Computed mean nearest-neighbour distance, formation energy and density for a set of crystals of three elements

The table lists the mean nearest-neighbour distance, formation energy and density of 10 crystals of three elements, calculated with PET-OMat-S in UPET. No calculation is required for the mean atomic mass, which is fixed by the formula.

| crystal | mean nearest-neighbour distance (Å) | formation energy (eV/atom) | density (g/cm³) | mean atomic mass (u) |
|---|---|---|---|---|
| Al3BP4 (P-43m) | 2.1748 | -0.423 | 2.44 | 26.96 |
| Cr4AlS8 (F-43m) | 2.2323 | -0.760 | 3.88 | 37.80 |
| Sc3InN4 (Pm-3m) | 2.2856 | -1.365 | 5.31 | 38.21 |
| Al3InSb4 (Pm-3m) | 2.9324 | 0.099 | 5.62 | 85.35 |
| Ti2NiCu (P4/mmm) | 2.6210 | -0.205 | 6.45 | 54.49 |
| FeCo3B4 (Pm) | 1.9641 | -0.360 | 7.31 | 34.49 |
| Al4RuOs (Pmc2_1) | 2.5922 | -0.538 | 7.79 | 66.54 |
| Ni4SiGe (Pmn2_1) | 2.3431 | -0.419 | 8.11 | 55.91 |
| NbNiCu2 (F-43m) | 2.5791 | 0.019 | 8.76 | 69.67 |
| TiTaCo2 (P4/mmm) | 2.5580 | -0.280 | 10.63 | 86.67 |

For most crystals in the table, a higher density is accompanied by a higher mean atomic mass. An exception to this tendency is Ni4SiGe: its density is higher than that of Al3InSb4 (8.11 g/cm³ against 5.62 g/cm³), yet its mean atomic mass is lower (55.91 u against 85.35 u).

The lower density of Al3InSb4 compared with Ni4SiGe is explained by its volume per atom, 25.2 Å³ against 11.4 Å³, which outweighs its heavier atoms. Likewise, a higher density is obtained for FeCo3B4 than for Sc3InN4 (7.31 g/cm³ against 5.31 g/cm³), while the mean atomic mass of FeCo3B4, at 34.49 u, is lower than the 38.21 u computed for Sc3InN4. Although the atoms of Sc3InN4 are heavier, it is the less dense of the two because they take up more room: 11.9 Å³ per atom against 7.8 Å³ for FeCo3B4. Of all entries, TiTaCo2 has the highest density, at 10.63 g/cm³, and Al3BP4 the lowest, at 2.44 g/cm³. Averaged over the 4 crystals that contain aluminium, the density is 4.93 g/cm³. For the other crystals the average is 7.76 g/cm³.